Data on shear modulus and density of states near the Fermi level for crystals that contain nitrogen

This table contains calculated shear modulus and density of states near the Fermi level for 15 crystals that contain nitrogen. Method: PBE. Program: Quantum ESPRESSO 7.5.

```json
[
  {"crystal": "CrN (rock salt)", "shear modulus (GPa)": 101, "DOS within 0.2 eV of the Fermi level (states/eV per atom)": 1.16},
  {"crystal": "Fe3PdN (Pm-3m)", "shear modulus (GPa)": 86, "DOS within 0.2 eV of the Fermi level (states/eV per atom)": 0.81},
  {"crystal": "V4CN3 (Pm-3m)", "shear modulus (GPa)": 173, "DOS within 0.2 eV of the Fermi level (states/eV per atom)": 0.78},
  {"crystal": "Mn3PdN (Pm-3m)", "shear modulus (GPa)": 71, "DOS within 0.2 eV of the Fermi level (states/eV per atom)": 0.71},
  {"crystal": "Nb4CS2N (P-3m1)", "shear modulus (GPa)": 70, "DOS within 0.2 eV of the Fermi level (states/eV per atom)": 0.55},
  {"crystal": "YTi3N4 (Pm-3m)", "shear modulus (GPa)": 159, "DOS within 0.2 eV of the Fermi level (states/eV per atom)": 0.43},
  {"crystal": "HfTiN2 (P4/mmm)", "shear modulus (GPa)": 171, "DOS within 0.2 eV of the Fermi level (states/eV per atom)": 0.42},
  {"crystal": "Hf3NbN4 (Pm-3m)", "shear modulus (GPa)": 149, "DOS within 0.2 eV of the Fermi level (states/eV per atom)": 0.40},
  {"crystal": "Hf3TiN4 (Pm-3m)", "shear modulus (GPa)": 165, "DOS within 0.2 eV of the Fermi level (states/eV per atom)": 0.38},
  {"crystal": "Ti4CN3 (Pm-3m)", "shear modulus (GPa)": 205, "DOS within 0.2 eV of the Fermi level (states/eV per atom)": 0.37},
  {"crystal": "Sr2N (R-3m)", "shear modulus (GPa)": 11, "DOS within 0.2 eV of the Fermi level (states/eV per atom)": 0.33},
  {"crystal": "Y3TiN4 (Pm-3m)", "shear modulus (GPa)": 133, "DOS within 0.2 eV of the Fermi level (states/eV per atom)": 0.22},
  {"crystal": "PdCu3N (Pm-3m)", "shear modulus (GPa)": 62, "DOS within 0.2 eV of the Fermi level (states/eV per atom)": 0.11},
  {"crystal": "TaN (WC type)", "shear modulus (GPa)": 241, "DOS within 0.2 eV of the Fermi level (states/eV per atom)": 0.03},
  {"crystal": "ScN (rock salt)", "shear modulus (GPa)": 157, "DOS within 0.2 eV of the Fermi level (states/eV per atom)": 0.02}
]
```

In this set, the density of states near the Fermi level shows no clear dependence on the shear modulus. Of all entries, TaN has the highest shear modulus, 241 GPa, and Sr2N the lowest shear modulus, 11 GPa.